Table of Poisson's ratio and volume per atom: crystals of space group R3

The following table holds 10 crystals of space group R3 together with their Poisson's ratio and volume per atom, all calculated by me with PET-OMat-S in UPET.

| crystal | Poisson's ratio | volume per atom (Å³) |
|---|---|---|
| VCuGe2O6 | 0.3201 | 10.399 |
| Sc2AlGaO6 | 0.3014 | 10.649 |
| Ti2MnSnO6 | 0.3775 | 11.938 |
| TiAlBi2O6 | 0.3265 | 12.156 |
| MnZnSn2O6 | 0.3522 | 12.265 |
| BaTiFe2O6 | 0.3186 | 12.325 |
| ScTiBi2O6 | 0.3404 | 13.281 |
| NaFeSb2O6 | 0.1787 | 13.958 |
| Ag6WSiO8 | 0.3883 | 15.961 |
| Y3Au3Se5S | 0.3479 | 27.366 |

Sorting the crystals by volume per atom does not bring their Poisson's ratio into any recognisable order.